The lattice parameter a and density of 14 crystals of the WC type were computed with SevenNet-0 in SevenNet. The table collects the results. Mean atomic masses are taken from the formulas, not from the calculations.

```
crystal  mean atomic mass (u)  a (Å)  density (g/cm³)
CuIr                    127.9   2.70             15.7
FePt                    125.5   2.77             14.7
CoOs                    124.6   2.67             16.2
TaP                     106.0   3.32             11.1
NbAg                    100.4   2.86              9.3
CoPd                     82.7   2.70             10.2
NiMo                     77.3   2.68              9.6
AlAg                     67.4   2.99              6.6
NiCu                     61.1   2.50              9.0
ZrAl                     59.1   3.13              4.9
FeNi                     57.3   2.51              8.5
TiAl                     37.4   2.85              3.7
CrN                      33.0   2.68              6.8
BeAl                     18.0   2.76              2.3
```

In this set, the density does not follow the lattice parameter a in any clear way.